**Table of net spin moment per atom and in-plane Young's modulus for single layers**

The table lists the net spin moment per atom and in-plane Young's modulus of 7 single layers, calculated with PBEsol in the unnamed plane-wave code.

<table>
<tr><th>crystal</th><th>net moment per atom (μB)</th><th>in-plane Young's modulus (N/m)</th></tr>
<tr><td>Li3Ga2FeS6</td><td>0.4</td><td>37</td></tr>
<tr><td>MnH2O2</td><td>1.0</td><td>45</td></tr>
<tr><td>MgMnH4O4</td><td>0.5</td><td>54</td></tr>
<tr><td>ZrVS4</td><td>0.2</td><td>67</td></tr>
<tr><td>FeClO</td><td>1.3</td><td>83</td></tr>
<tr><td>VBrO</td><td>0.7</td><td>94</td></tr>
<tr><td>VS2</td><td>0.2</td><td>98</td></tr>
</table>

The 3 crystals that contain sulfur have a mean net spin moment per atom of 0.3 μB, the others a mean of 0.9 μB. The net spin moment per atom does not follow the in-plane Young's modulus in any clear way here.